Calculated with PBE in VASP: formation energy, effective electron mass and band gap for 15 crystals of space group C2. The mean atomic mass column comes from the formula, not from the calculations.

```
crystal       formation energy (eV/atom)  electron mass (mₑ)  mean atomic mass (u)  band gap (eV)
Au2AsPO8                           −1.03                 3.1                    52            1.7
Cu4SiCO6                           −1.06                 0.9                    33            1.5
NaLiC2                              0.08                 0.9                    13            3.5
MgSc6HfO12                         −3.30                 0.8                    33            3.9
Sc3Ga2InN6                         −0.84                 0.6                    39            1.7
SiGe2SnS8                          −0.34                 0.5                    46            1.6
ZnHg2S3                            −0.29                 0.5                    94            1.6
In3B5N8                            −0.33                 0.4                    32            2.1
CdSi2PbO7                          −1.94                 0.4                    44            1.1
Si3Ge3N8                           −0.49                 0.3                    30            2.7
Cd4Sb6ICl                          −0.24                 0.3                   112            0.8
MgHfIn6O12                         −1.81                 0.2                    54            1.1
ScAlIn2N4                          −0.49                 0.2                    45            1.5
Ag6TeSCl2                          −0.20                 0.1                    88            0.5
Al2Ga4As3P2N                       −0.39                 0.1                    53            0.5
```

- NaLiC2 has the highest formation energy at 0.08 eV/atom. MgSc6HfO12 has the lowest formation energy at −3.30 eV/atom.
- In this set, formation energy does not follow effective electron mass in any clear way.
- The 5 crystals that contain oxygen have a mean formation energy of −1.83 eV/atom, the rest −0.35 eV/atom.